## Computed lattice parameter a and density of crystals of space group P4/nmm that contain tellurium

The table below lists the lattice parameter a and density of 7 crystals of space group P4/nmm that contain tellurium, all calculated with PBE in the unnamed plane-wave code.

| crystal | a (Å) | density (g/cm³) |
|---|---|---|
| ZrSiTe | 3.69 | 5.97 |
| ZrSnTe | 4.10 | 7.56 |
| PrSbTe | 4.37 | 7.17 |
| NdSbTe | 4.38 | 7.25 |
| SmSbTe | 4.39 | 7.29 |
| LaSbTe | 4.42 | 6.81 |
| LaScTe | 4.43 | 6.13 |

Of all the entries, LaScTe comes out with the largest lattice parameter a (4.43 Å) and ZrSiTe with the smallest lattice parameter a (3.69 Å). We see no consistent pattern between the density and the lattice parameter a among these entries. Of the crystals in the table, 4 contain antimony. Their mean lattice parameter a is 4.39 Å, while that of the others is 4.07 Å.

Because PBE generally overestimates volumes a little, the densities it gives are slightly too low.